**Calculated Young's modulus, volume per atom and elastic constant C12 of crystals with the half-Heusler structure**

This table gathers calculated values of the Young's modulus, volume per atom and elastic constant C12 for 6 crystals with the half-Heusler structure. All of them come from rSCAN calculations run in GPAW 26.7.0.

| crystal | Young's modulus (GPa) | volume per atom (Å³) | C12 (GPa) |
|---|---|---|---|
| NaLiS | 39.5 | 19.65 | 18.33 |
| TiPdGe | 148.5 | 17.22 | 127.45 |
| LiZnAs | 111.7 | 17.18 | 33.75 |
| TiNiSn | 194.7 | 17.09 | 82.74 |
| LiZnP | 135.8 | 15.46 | 36.19 |
| TiNiGe | 237.5 | 14.73 | 107.32 |

Looking at the volume per atom column, NaLiS stands at the top with 19.65 Å³, whereas TiNiGe, at 14.73 Å³, has the smallest volume per atom of the table. For most pairs of crystals in the table, the one whose Young's modulus is higher has the smaller volume per atom. A counterexample appears with TiPdGe and LiZnAs: with 148.5 GPa against 111.7 GPa, TiPdGe has the higher Young's modulus, and still its volume per atom is larger, at 17.22 Å³ compared with 17.18 Å³.